Crystals that contain zirconium: band gaps

Calculations with PBEsol0, carried out in VASP, yielded the band gaps of the 15 crystals that contain zirconium shown in the table. The crystal structures had previously been relaxed with PBE. The mean atomic mass is not a result of the calculations but follows from the chemical formula.

```
crystal             mean atomic mass (u)  band gap (eV)
ZrTi3O8 (Cmmm)                        30            4.1
ZrTiO4 (P4/nbm)                       34            5.3
Zr2GeO6 (C2)                          39            6.8
Zr2GeSnO8 (I-42m)                     42            4.4
Zr2HfTiO8 (P-42m)                     45            5.7
SrZrO3 (Pnma)                         45            5.9
BaSr3Zr4O12 (Pm)                      48            5.8
Sr2ZrSnO6 (I4/m)                      48            6.2
Zr3HfO8 (P-4m2)                       48            6.5
BaSrZr2O6 (Pmn2_1)                    50            5.7
Ba3SrZr4O12 (Pm)                      53            5.5
SrZrTiPbO6 (Pm)                       53            4.9
BaZrO3 (Imma)                         55            5.4
ZrHfO4 (P2_1/m)                       56            6.6
ZrTiPb2O6 (Pmm2)                      65            4.4
```

No consistent connection is found here between band gap and mean atomic mass. Averaged over the 5 crystals that contain titanium, the band gap is 4.9 eV, compared with 5.9 eV for the rest of the table.